**Formation energy, density and volume per atom of crystals of space group Cm**

Below are 16 crystals of space group Cm with their formation energy, density and volume per atom. We computed them with MACE-MPA-0+D3(BJ), using MACE. The mean atomic mass was not computed. It is taken from each formula.

```
crystal        mean atomic mass (u)  formation energy (eV/atom)  density (g/cm³)  volume per atom (Å³)
W2MoSe3S3                     88.52                      −0.792            7.730                  19.0
Zn3Cd5Te8                    111.19                      −0.357            5.680                  32.5
In3Sb3Te4SeS4                 95.16                      −0.349            5.840                  27.1
HfGeN2O                       59.03                      −1.399            6.361                  15.4
GaIn3Se4                      91.26                      −0.515            5.245                  28.9
Li3AuH4O4                     23.82                      −1.405            4.402                   9.0
Al2GaSbAs2                    65.88                      −0.270            4.454                  24.6
BiSb3Te6                     133.99                      −0.170            6.913                  32.2
ZrHf2GeO8                     54.07                      −3.176            6.702                  13.4
WMo2Se3S3                     78.76                      −0.816            6.922                  18.9
Zn5CdTe2S4                    68.56                      −0.647            4.979                  22.9
Cd2TeSe                      107.85                      −0.456            5.618                  31.9
AlGaIn2S6                     51.87                      −0.789            4.153                  20.7
W4Te3Se5                     126.08                      −0.400            9.390                  22.3
ScAlGaInO6                    35.25                      −2.598            4.953                  11.8
LuAl2GaO6                     39.47                      −3.057            5.852                  11.2
```

Where the formation energy is higher, the volume per atom is usually larger too. Compare Li3AuH4O4 and ZrHf2GeO8. Li3AuH4O4 has a higher formation energy (−1.405 eV/atom, against −3.176 eV/atom for ZrHf2GeO8), but a smaller volume per atom (9.0 Å³, against 13.4 Å³).